The change in volume per atom and distance to the site's neighbours given here for 10 point defects in crystals that contain platinum were obtained by calculation, with PET-OMAD-S as the method and UPET 0.3.1 as the code.

```
crystal     crystal structure                      defect  change in volume (%)  mean distance to neighbours (Å)
Al8Cu2PtIr               C222  Sn-doped, cell of 36 atoms                 1.242                            3.024
Pt2Si                    P31m  Ge-doped, cell of 27 atoms                 0.727                            2.554
PtSi                     Pnma                    12.5% Ga                 0.517                            2.643
Al7Pt3WMo                P312                    16.7% Ga                 0.367                            2.780
Mg2Pt            antifluorite  Cd-doped, cell of 24 atoms                 0.345                            2.728
Al8CuPt3                 Cmmm  Ga-doped, cell of 24 atoms                 0.067                            2.552
PdPtSiGe               P2_1/m  Ga-doped, cell of 32 atoms                -0.250                            2.658
Pt7Sb                   Fm-3m                      25% In                -0.447                            2.800
Pt2B                 P6_3/mmc                    6.25% Ir                -0.640                            2.133
La8Pt5Ir                  I-4                    12.5% Hf                -2.144                            2.720
```

Within this set of crystals, the distance to the site's neighbours does not depend on the change in volume per atom in any evident manner. Of the crystals in the table, Sn-doped Al8Cu2PtIr has the largest distance to the site's neighbours, at 3.024 Å, and Pt2B with 6.25% Ir the smallest distance to the site's neighbours, at 2.133 Å.